**Computed density of states near the Fermi level and defect formation energy for selected point defects in crystals that contain zirconium**

The values in the table were not taken from experiment but calculated with PBEsol in Quantum ESPRESSO 7.5: they gave the density of states near the Fermi level and defect formation energy of 13 point defects in crystals that contain zirconium.

\begin{tabular}{lrrrr}
\hline
crystal & crystal structure & defect & DOS within 0.4 eV of the Fermi level (states/eV per atom) & defect formation energy (eV) \\
\hline
ZrTi3C3N & R3m & Ti vacancy (site 3 of 3), cell of 31 atoms & 0.221 & 7.33 \\
ZrHfCN & R-3m & C-on-N antisite (next to 6 Hf), cell of 32 atoms & 0.224 & 1.91 \\
ZrMoN2 & P-6m2 & Zr-on-Mo antisite, cell of 36 atoms & 0.249 & -2.72 \\
Zr2Hf2CN3 & P-3m1 & Zr vacancy, cell of 31 atoms & 0.255 & 5.25 \\
ZrNbN2 & P-6m2 & Zr vacancy, cell of 35 atoms & 0.305 & 2.27 \\
Zr2Nb3CN4 & Cm & Nb-on-Zr antisite (next to 6 N), cell of 30 atoms & 0.350 & 1.61 \\
ZrHfTiN3 & I4mm & Hf-on-Ti antisite, cell of 30 atoms & 0.352 & -0.10 \\
ZrTi4N5 & R-3m & B interstitial, cell of 41 atoms & 0.382 & 4.70 \\
Zr3Cu4Si2 & P-62m & Si interstitial, cell of 28 atoms & 0.403 & 2.16 \\
ZrHfNb2O8 & Pm & O vacancy (next to 2 Nb and 1 Zr), cell of 23 atoms & 0.416 & 5.05 \\
Zr5Al2C3 & R-3m & C vacancy (site 2 of 2), cell of 29 atoms & 0.442 & 3.08 \\
ZrTiSi2 & P2\_1/m & Ti vacancy, cell of 31 atoms & 0.447 & 3.56 \\
Zr3Hf2Pb & P-6m2 & Zr interstitial, cell of 25 atoms & 0.920 & 3.93 \\
\hline
\end{tabular}

Of all entries, the Zr interstitial in Zr3Hf2Pb had the highest density of states near the Fermi level (0.920 states/eV per atom) and the Ti vacancy in ZrTi3C3N the lowest density of states near the Fermi level (0.221 states/eV per atom). Knowing the density of states near the Fermi level of a crystal in this set did not tell us much about its defect formation energy. A useful comparison was that of the Ti vacancy in ZrTi3C3N with the C-on-N antisite in ZrHfCN. Their densities of states near the Fermi level of 0.221 states/eV per atom and 0.224 states/eV per atom were almost equal, while their defect formation energies of 7.33 eV and 1.91 eV were not.

We treated the defects as neutral and referred their energies to the pure elements as the source and sink of atoms.